## Table of distance to the site's neighbours, substitution energy and change in volume per atom for antimony-doped crystals

Here you find 11 antimony-doped crystals. For each of them, the distance to the site's neighbours, substitution energy and change in volume per atom were calculated with PET-OMat-S+D3(BJ) in UPET 0.3.1, and the table shows the results.

| crystal | crystal structure | defect | mean distance to neighbours (Å) | substitution energy (eV) | change in volume (%) |
|---|---|---|---|---|---|
| ZnSnP2 | I-42d | Sb-doped, cell of 32 atoms | 2.5265 | 1.10 | 0.197 |
| HfPtSe2S2 | Pm | Sb-doped, cell of 24 atoms | 2.9425 | 1.28 | -0.751 |
| Mo2TeSe3 | P3m1 | Sb-doped, −1.5% biaxial strain in the (0001) plane, cell of 24 atoms | 2.7361 | 1.53 | 0.788 |
| GaSe | R3m | Sb-doped, −1% biaxial strain in the (0001) plane, cell of 28 atoms | 2.5858 | 1.87 | 0.353 |
| Ga2SeS | P-6m2 | Sb-doped, cell of 32 atoms | 2.6133 | 2.05 | 1.355 |
| Zr2SeS3 | P3m1 | Sb-doped, cell of 24 atoms | 2.9164 | 3.00 | 0.875 |
| HfSeS | P3m1 | Sb-doped, cell of 27 atoms | 2.7068 | 4.11 | 1.525 |
| ZrTiSeS3 | P3m1 | Sb-doped, cell of 24 atoms | 2.5775 | 4.57 | 1.336 |
| MoSeS | P3m1 | Sb-doped, cell of 36 atoms | 2.7375 | 4.67 | 1.899 |
| Sr3Ti2O7 | I4/mmm | Sb-doped, cell of 48 atoms | 1.9785 | 5.30 | 1.058 |
| Sc2Si2O7 | C2/m | Sb-doped, cell of 33 atoms | 1.9634 | 6.73 | 2.734 |

As a tendency, a crystal with a higher substitution energy also has a larger change in volume per atom. One exception is Sb-doped Sr3Ti2O7, whose substitution energy of 5.30 eV is higher than the 4.11 eV of Sb-doped HfSeS, whilst its change in volume per atom, 1.058 %, is smaller than 1.525 %. The substitution energy ranges from 1.10 eV for Sb-doped ZnSnP2 to 6.73 eV for Sb-doped Sc2Si2O7.

All defects here carry no charge. Their energies refer to atoms exchanged with the pure elements.